Here we look at 13 crystals that contain magnesium. Their maximum atomic spin moments were calculated with HSE06, using VASP, and are given in the table. For the crystal structures we relied on a previous relaxation done with PBEsol. The mean atomic mass in the table is not a calculated result, since it follows directly from the formula.

| crystal | structure | mean atomic mass (u) | max. spin moment of an atom (μB) |
|---|---|---|---|
| MgFeO3 | R-3 | 26 | 2.0 |
| Mg2FeNiF8 | Immm | 26 | 3.7 |
| MgNiF4 | Cmmm | 26 | 1.8 |
| MgCoF4 | Cmmm | 27 | 2.8 |
| MgFe2O4 | spinel | 29 | 4.2 |
| MgMoF6 | R-3 | 29 | 1.7 |
| MgCrPBr | Pmm2 | 47 | 3.8 |
| MgMn2Co | F-43m | 48 | 3.9 |
| MgMnTeSe | Pmm2 | 71 | 4.5 |
| MgMnTe2 | Cm | 84 | 4.4 |
| MgMnTe2 | P-4m2 | 84 | 4.5 |
| MgFeTe2 | P-4m2 | 84 | 3.6 |
| GdMg2Pt9 | R-3m | 163 | 6.9 |

Most of the time, the crystals whose mean atomic mass is higher are also the ones whose maximum atomic spin moment is larger. One case that goes against this is MgFeTe2 compared with MgFe2O4. With a mean atomic mass of 84 u against 29 u, MgFeTe2 has the higher mean atomic mass, but its maximum atomic spin moment of 3.6 μB is smaller than the 4.2 μB of MgFe2O4. The maximum atomic spin moment ranges from 1.7 μB for MgMoF6 up to 6.9 μB for GdMg2Pt9.